For 6 crystals of two elements I calculated the volume per atom, formation energy and bulk modulus with PBE, using CP2K, and collected the results in the table below.

| crystal | volume per atom (Å³) | formation energy (eV/atom) | bulk modulus (GPa) |
|---|---|---|---|
| TiW2 (I4/mmm) | 16.07 | -0.030 | 214.2 |
| NbP (WC type) | 16.16 | -1.031 | 182.7 |
| TaNb (CsCl type) | 18.27 | 0.003 | 179.3 |
| ScAg (CsCl type) | 20.36 | -0.288 | 81.0 |
| YS (rock salt) | 20.98 | -2.071 | 96.8 |
| ZnSe (zinc blende) | 23.79 | -0.727 | 56.8 |

There is a general tendency for the volume per atom to be smaller when the bulk modulus is higher, but it is a tendency, not a strict rule. Compare YS with ScAg. Although YS has the higher bulk modulus, 96.8 GPa against 81.0 GPa, its volume per atom of 20.98 Å³ is larger than that of ScAg, 20.36 Å³.